This table holds calculated density of states near the Fermi level and work function for 10 single layers. The method is r2SCAN, and the program is GPAW.

```
crystal,DOS within 0.2 eV of the Fermi level (states/eV per atom),work function (eV)
MgC12,0.135,3.37
Re2MoS6,0.730,4.21
V2PTe2,0.621,4.64
HfTaTe2S2,0.463,4.68
TiBrO,0.573,4.85
Hf2PTe2,0.295,4.97
TiClO,0.541,5.18
FeBr2,0.845,5.19
Nb2CO2,0.189,5.71
Nb2SeS3,0.715,6.04
```

Sorting by density of states near the Fermi level does not bring the work function into any clear order. The density of states near the Fermi level ranges from 0.135 states/eV per atom for MgC12 up to 0.845 states/eV per atom for FeBr2.